Bulk moduli of crystals of four elements

Below are bulk moduli of 12 crystals of four elements, calculated with PET-MAD-S 1.6 using UPET 0.3.1. Mean atomic masses are from the formulas, not from the runs.

| crystal | structure | bulk modulus (GPa) | mean atomic mass (u) |
|---|---|---|---|
| Ti3Ta2CN4 | Cm | 250.3 | 57 |
| HfTi4NbC6 | P3m1 | 245.5 | 45 |
| Zr3Hf2TiN6 | Cm | 215.6 | 64 |
| Hf6AlSiC4 | P-6m2 | 158.2 | 98 |
| ScAlIn2N4 | Pm | 152.1 | 45 |
| Zr3TaSi3Ge | Pm | 143.5 | 76 |
| InBPN | R3m | 135.8 | 43 |
| AlAgTe2O8 | P2/c | 121.3 | 43 |
| Zr2GeSn2C3 | Cmm2 | 109.9 | 66 |
| Mg2ZnCdS4 | Cm | 62.5 | 44 |
| Al3GaSb3P | Amm2 | 56.6 | 68 |
| Zn2CdHg3Te6 | P1 | 41.8 | 134 |

There is no clear relation between the bulk modulus and the mean atomic mass in this table. Mean bulk modulus: 237.1 GPa for the 3 crystals that contain titanium, 109.1 GPa for the others. At 250.3 GPa, the bulk modulus of Ti3Ta2CN4 is the highest here. The bulk modulus of Zn2CdHg3Te6, 41.8 GPa, is the lowest.